Calculated volume per atom and bulk modulus for crystals that contain caesium

Calculated with PET-OMat-S in UPET: volume per atom and bulk modulus of 10 crystals that contain caesium. No calculation went into the mean atomic mass. It is taken from the formula.

| crystal | structure | volume per atom (Å³) | bulk modulus (GPa) | mean atomic mass (u) |
|---|---|---|---|---|
| Cs2ZrZn3F12 | R-3m | 17.91 | 38.43 | 43 |
| Cs2Li2Br3Cl | P4mm | 33.59 | 14.19 | 69 |
| CsYZn8 | C2/m | 24.78 | 19.43 | 74 |
| CsBiO3 | cubic perovskite | 17.28 | 81.92 | 78 |
| CsRbSn4Br5Cl5 | P1 | 35.23 | 6.15 | 79 |
| CsLuS2 | R-3m | 28.14 | 43.39 | 93 |
| CsLiAu2S2 | C2/m | 32.62 | 9.66 | 100 |
| Cs8BaPbBr12 | R-3 | 46.92 | 9.34 | 108 |
| CsRbCdSnI6 | P2/m | 45.51 | 16.68 | 121 |
| CsBaI3 | cubic perovskite | 62.64 | 10.83 | 130 |

- The bulk modulus ranges from 6.15 GPa for CsRbSn4Br5Cl5 to 81.92 GPa for CsBiO3.
- Bulk modulus and volume per atom tend to move in opposite directions. A higher bulk modulus usually comes with a smaller volume per atom.
- CsRbCdSnI6 and CsLiAu2S2 go against this. CsRbCdSnI6 has the higher bulk modulus (16.68 GPa against 9.66 GPa), yet its volume per atom is larger: 45.51 Å³ against 32.62 Å³.